## Crystals of three elements: minimum direct gaps

For 9 crystals of three elements, the minimum direct gaps were computed with rev-vdW-DF2, using Quantum ESPRESSO 7.5. The results are given in the table. No calculation was needed for the mean atomic mass, since it follows from the formula.

```
crystal  structure  mean atomic mass (u)  minimum direct gap (eV)
Pb2TeSe     P2_1/m                 155.2                     0.57
HgPbSe2       P3m1                 141.4                     0.59
HgPbSe2         Cm                 141.4                     0.76
LuSBr         Pmmn                  95.6                     2.77
ReNCl4          I4                  57.0                     1.06
CdGeO2        Pnma                  54.3                     2.06
SrGeCl4     P4/nmm                  50.3                     3.16
Ga2NCl       P-6m2                  47.2                     0.55
AlB3As4       Pmm2                  44.9                     1.00
```

Knowing the mean atomic mass of a crystal in this table tells you little about its minimum direct gap. If we separate out the 3 crystals that contain lead, their mean minimum direct gap comes to 0.64 eV, against 1.77 eV for the rest.